This table holds calculated mean nearest-neighbour distance and formation energy for 11 crystals of three elements. The method is rev-vdW-DF2, and the program is VASP.

| crystal | mean nearest-neighbour distance (Å) | formation energy (eV/atom) |
|---|---|---|
| SrLaC12 (P4/mmm) | 1.554 | 1.45 |
| MgSiN2 (P-6m2) | 1.868 | 0.32 |
| FeSbTe4 (P2/m) | 2.651 | −0.07 |
| GaInN2 (Pmmn) | 1.991 | −0.08 |
| CoSbS3 (P4mm) | 2.288 | −0.24 |
| CrFeSe2 (P-4m2) | 2.385 | −0.28 |
| GaInSe2 (I4cm) | 2.599 | −0.51 |
| ZrSn3Se8 (Cm) | 2.724 | −0.56 |
| Ga4Se3S (P3m1) | 2.444 | −0.60 |
| MgSnS3 (R3m) | 2.531 | −0.77 |
| ZrTiTe4 (P-3m1) | 2.837 | −0.80 |

Crystals with a larger mean nearest-neighbour distance mostly have a lower formation energy. FeSbTe4 and CrFeSe2 go against this. FeSbTe4 has the larger mean nearest-neighbour distance, 2.651 Å to 2.385 Å, while its formation energy of −0.07 eV/atom is higher than the −0.28 eV/atom of CrFeSe2.

The same thing happens with GaInSe2 and Ga4Se3S. The mean nearest-neighbour distance of GaInSe2 is larger (2.599 Å against 2.444 Å), but its formation energy, −0.51 eV/atom, is higher than that of Ga4Se3S, which is −0.60 eV/atom. The formation energy ranges from −0.80 eV/atom for ZrTiTe4 up to 1.45 eV/atom for SrLaC12.